# Density and mean nearest-neighbour distance across crystals that contain nickel

The table lists the density and mean nearest-neighbour distance of 10 crystals that contain nickel, calculated with PET-OMat-S in UPET 0.3.1. Mean atomic masses come from the formulas, not from the calculations.

| crystal | structure | density (g/cm³) | mean nearest-neighbour distance (Å) | mean atomic mass (u) |
|---|---|---|---|---|
| Co2NiPtAs2 | P-62m | 10.816 | 2.37 | 86.9 |
| Ni2IrSi2Ge | Pm | 9.302 | 2.39 | 73.1 |
| MnFe2Ni9 | P-3m1 | 8.659 | 2.49 | 57.9 |
| CoNiSb6 | C2/m | 7.290 | 2.55 | 106.0 |
| LaGa2Ni | Cmmm | 6.986 | 2.64 | 84.3 |
| NiSe2 | Pa-3 | 6.845 | 2.47 | 72.2 |
| Ti2NiIrSi4 | Pm | 6.809 | 2.42 | 57.4 |
| Ti2NiCu | P4/mmm | 6.448 | 2.62 | 54.5 |
| Mn2Al4GaNi | Pmmm | 5.252 | 2.61 | 43.3 |
| AlNi2O4 | spinel | 5.029 | 1.87 | 29.8 |

On the whole, the mean atomic mass is higher where the density is higher. Ni2IrSi2Ge and CoNiSb6 are an exception. With 9.302 g/cm³ against 7.290 g/cm³, Ni2IrSi2Ge has the higher density, yet its mean atomic mass of 73.1 u is lower than the 106.0 u of CoNiSb6. CoNiSb6 is less dense than Ni2IrSi2Ge despite its heavier atoms, because they take up more room (24.1 Å³ per atom against 13.0 Å³).